Calculations with r2SCAN+SOC in the unnamed plane-wave code give the densities of states near the Fermi level for the 6 crystals of space group R-3m in the table below. The crystal structures used here had been relaxed beforehand with PBEsol. The mean atomic mass is not a result of the calculations. It follows directly from the formula of each crystal.

| crystal | mean atomic mass (u) | DOS within 0.2 eV of the Fermi level (states/eV per atom) |
|---|---|---|
| RuW | 142 | 0.86 |
| Ta2C | 125 | 0.46 |
| GaInTe2 | 110 | 0.41 |
| InAuSn | 144 | 0.33 |
| TiTaC2 | 63 | 0.27 |
| ScTaC2 | 62 | 0.12 |

Of all the crystals in the table, RuW has the highest density of states near the Fermi level, 0.86 states/eV per atom, and ScTaC2 the lowest, 0.12 states/eV per atom. In most of the table, the density of states near the Fermi level grows with the mean atomic mass, so that a higher mean atomic mass tends to come with a higher density of states near the Fermi level. InAuSn and Ta2C go against this. Although InAuSn has the higher mean atomic mass of the two (144 u and 125 u), its density of states near the Fermi level of 0.33 states/eV per atom is lower than the 0.46 states/eV per atom of Ta2C.